For 12 crystals of space group P-4m2 that contain tellurium, the lattice parameter a, transverse speed of sound and minimum optical phonon frequency were calculated with PET-OMAD-S using UPET, and the results are collected in the following table.

| crystal | a (Å) | transverse speed of sound (km/s) | min. optical phonon at Γ (cm⁻¹) |
|---|---|---|---|
| CsKMgTe2 | 5.148 | 1.415 | 53.14 |
| NaLiHgTe2 | 4.730 | 1.483 | 34.64 |
| NaAgHgTe2 | 4.650 | 1.368 | 31.71 |
| HgCdTe2 | 4.607 | 1.276 | 16.91 |
| MgCd3Te4 | 4.587 | 1.519 | 30.95 |
| In3CuSb2Te2 | 4.518 | 1.815 | 37.79 |
| ZnHg3Te4 | 4.515 | 1.384 | 13.47 |
| ZnCd3Te4 | 4.507 | 1.639 | 34.25 |
| MgZnTe2 | 4.401 | 1.853 | 51.90 |
| Cd2TeS | 4.351 | 1.627 | 40.03 |
| Zn2TeSe | 4.147 | 2.136 | 57.33 |
| Zn2TeS | 4.045 | 2.374 | 68.06 |

As a rule, though not without exceptions, the crystals whose transverse speed of sound is higher are those whose lattice parameter a is smaller. The comparison of CsKMgTe2 with HgCdTe2 runs against this pattern. Although CsKMgTe2 has a higher transverse speed of sound (1.415 km/s versus 1.276 km/s), its lattice parameter a of 5.148 Å is larger than that of HgCdTe2 (4.607 Å). The values of lattice parameter a span the interval between Zn2TeS, at 4.045 Å, and CsKMgTe2, at 5.148 Å. The mean lattice parameter a is 4.323 Å among the 5 crystals that contain zinc and 4.656 Å among those that do not.